Calculations with PET-OMat-S in UPET gave the shear modulus and elastic constant C44 of 18 crystals of space group P4/mmm that contain oxygen, which are collected in the table below.

```
crystal	shear modulus (GPa)	C44 (GPa)
Sr2HfCrO6	92	86.91
WSeO6	112	74.95
Ba2Ca2HgPd3O8	28	9.13
CrW2O9	107	59.33
Sr2HfMnO6	95	84.41
La2CoSiO6	83	67.25
CaCuO2	64	35.44
Sr2ZrCrO6	88	81.07
CsYHf2O6	84	59.51
BaZrFe2O6	54	31.25
Ba2TaFeO6	92	96.51
BaZrGa2O6	89	90.80
K2ZrWO6	95	74.56
MgCoO2	39	2.79
K2NbSbO6	110	91.55
Ba2NbInO6	75	69.79
YCd4SbO4	28	29.95
RbYV2O6	88	82.76
```

The table showed a tendency for the elastic constant C44 to be higher in crystals where the shear modulus was higher. Compared with RbYV2O6, CrW2O9 had a higher shear modulus, 107 GPa against 88 GPa, and yet a lower elastic constant C44, 59.33 GPa against 82.76 GPa, contrary to the tendency. A mean shear modulus of 105 GPa was found for the 3 crystals that contain tungsten, against 74 GPa for the rest.